The table below gives the shear modulus and elastic constant C11 for 14 crystals of space group I-4. All numbers come from PET-OMat-S calculations run in UPET 0.3.1.

| crystal | shear modulus (GPa) | C11 (GPa) |
|---|---|---|
| CoAg2SiTe4 | 13.0 | 55.33 |
| LiIn2AgSe4 | 14.0 | 46.46 |
| SiGeS4 | 16.1 | 44.58 |
| MgCu2SnTe4 | 16.7 | 55.94 |
| ZnAu2GeTe4 | 17.6 | 60.44 |
| Ga2HgSe4 | 18.4 | 46.27 |
| Cu2HgSiSe4 | 22.0 | 75.66 |
| Cu2SiSnP4 | 22.4 | 94.41 |
| BaCaMo2O8 | 23.2 | 99.79 |
| BaCaWMoO8 | 23.8 | 103.91 |
| LiZnPO4 | 28.0 | 90.22 |
| Cd2SiSnP4 | 32.9 | 93.60 |
| Al5AsP4 | 45.4 | 131.33 |
| Al4GaP5 | 48.0 | 134.84 |

The elastic constant C11 and the shear modulus seem to rise together. There may be exceptions to this. Comparing CoAg2SiTe4 and SiGeS4 shows an exception. The elastic constant C11 is higher for CoAg2SiTe4 (55.33 GPa) than for SiGeS4 (44.58 GPa). The shear modulus, however, is lower for CoAg2SiTe4 (13.0 GPa) than for SiGeS4 (16.1 GPa). MgCu2SnTe4 and Ga2HgSe4 are another exception. MgCu2SnTe4 has the higher elastic constant C11, with 55.94 GPa against 46.27 GPa. Still, its shear modulus of 16.7 GPa is lower than the 18.4 GPa of Ga2HgSe4. A mean elastic constant C11 of 108.88 GPa is found for the 5 crystals that contain phosphorus. The remaining crystals give a mean of 65.38 GPa.